Crystals that contain sodium: entropy at 298 K, transverse speed of sound and mean nearest-neighbour distance

The entropy at 298 K, transverse speed of sound and mean nearest-neighbour distance of 13 crystals that contain sodium are collected here. Each value is the result of a calculation with PBEsol in VASP.

| crystal | structure | entropy at 298 K (J/(K·mol of atoms)) | transverse speed of sound (km/s) | mean nearest-neighbour distance (Å) |
|---|---|---|---|---|
| Na4Br3Cl | Pm-3m | 41.55 | 2.06 | 2.922 |
| Na2LiRh3O6 | C2/m | 18.01 | 3.26 | 2.111 |
| Na3Lu2YS6 | C2/m | 31.34 | 2.73 | 2.723 |
| K3NaMg4Sb4 | I4mm | 39.32 | 2.10 | 3.111 |
| NaLiSe | half-Heusler | 32.63 | 2.17 | 2.783 |
| Na2HF | P4/mmm | 22.61 | 3.47 | 2.343 |
| NaSnN | P6_3mc | 27.00 | 2.62 | 2.295 |
| NaScS2 | R-3m | 27.45 | 3.62 | 2.642 |
| KNa3Cl4 | Pm-3m | 39.37 | 2.50 | 2.905 |
| NaLiS | half-Heusler | 27.63 | 2.79 | 2.663 |
| Na2In2SeS3 | Cm | 34.57 | 2.59 | 2.703 |
| Na5Mg | P-62m | 44.77 | 1.98 | 3.502 |
| Na2AgSn | F-43m | 43.36 | 1.76 | 3.044 |

NaScS2 has the highest transverse speed of sound in the table, 3.62 km/s. The lowest transverse speed of sound belongs to Na2AgSn, at 1.76 km/s. Crystals with a higher entropy at 298 K tend to have a lower transverse speed of sound. Compare NaScS2 with Na2LiRh3O6. With 27.45 J/(K·mol of atoms) against 18.01 J/(K·mol of atoms), NaScS2 has the higher entropy at 298 K. Its transverse speed of sound, however, is higher, at 3.62 km/s against 3.26 km/s.

Whether all of these crystals can be made is not answered by such calculations. Some exist only on paper.